### Computed degree of spin polarisation near the Fermi level and orbital moment of the most magnetic element for crystals that contain tin

The table lists the degree of spin polarisation near the Fermi level and orbital moment of the most magnetic element of 6 crystals that contain tin, calculated with PBEsol in VASP.

```
crystal,degree of spin polarisation (%),orbital moment of the most magnetic element (μB)
CaCoNiSn2 (I-4m2),8.78,0.083
Sc2CoSn (P4/mmm),8.85,0.036
Fe6SiSn (R-3m),16.04,0.035
Mn3Ge2Sn (P6/mmm),15.35,0.027
MnNiSn (P6_3/mmc),35.22,0.012
MnAu2Sn (Heusler),36.80,-0.006
```

As a tendency, crystals with a higher orbital moment of the most magnetic element showed a lower degree of spin polarisation near the Fermi level. This did not hold for Fe6SiSn and Mn3Ge2Sn. Fe6SiSn had a higher orbital moment of the most magnetic element (0.035 μB, against 0.027 μB for Mn3Ge2Sn), and yet its degree of spin polarisation near the Fermi level was higher: 16.04 % against 15.35 %. The lowest orbital moment of the most magnetic element in the table belonged to MnAu2Sn (-0.006 μB), the highest to CaCoNiSn2 (0.083 μB). The mean orbital moment of the most magnetic element was 0.011 μB for the 3 crystals that contain manganese, against 0.051 μB for the rest.